Below, 10 crystals that contain vanadium are listed together with their transverse speed of sound, volume per atom, shear modulus and longitudinal speed of sound, which were obtained from PET-OMAD-S calculations in UPET.

| crystal | transverse speed of sound (km/s) | volume per atom (Å³) | shear modulus (GPa) | longitudinal speed of sound (km/s) |
|---|---|---|---|---|
| TaVWP3 (Cm) | 3.5 | 14.2 | 124 | 6.12 |
| VAlRe2 (F-43m) | 2.3 | 14.0 | 68 | 5.10 |
| VWSi3Ge (Amm2) | 4.2 | 13.4 | 146 | 6.87 |
| TiVWSi6 (P2) | 4.5 | 13.2 | 128 | 7.39 |
| V6SiAs (Pm-3) | 3.8 | 12.6 | 96 | 6.84 |
| V4AsPC2 (P-6m2) | 4.6 | 11.2 | 133 | 7.90 |
| ZrVC2 (P4/mmm) | 5.0 | 10.8 | 159 | 8.53 |
| Ta2Nb3VC6 (C2/m) | 3.9 | 10.7 | 154 | 7.05 |
| Ti3VC2N2 (R3m) | 5.5 | 9.3 | 164 | 9.35 |
| HfV2B6 (R-3m) | 5.4 | 8.4 | 222 | 8.47 |

Of all entries, Ti3VC2N2 has the highest transverse speed of sound, at 5.5 km/s, while VAlRe2 has the lowest, at 2.3 km/s. A tendency is seen for the transverse speed of sound to rise with the longitudinal speed of sound: a higher longitudinal speed of sound mostly goes with a higher transverse speed of sound. This tendency is not followed by ZrVC2 and HfV2B6. Although ZrVC2 has the higher longitudinal speed of sound (8.53 km/s, compared with 8.47 km/s for HfV2B6), its transverse speed of sound of 5.0 km/s is lower than the 5.4 km/s of HfV2B6.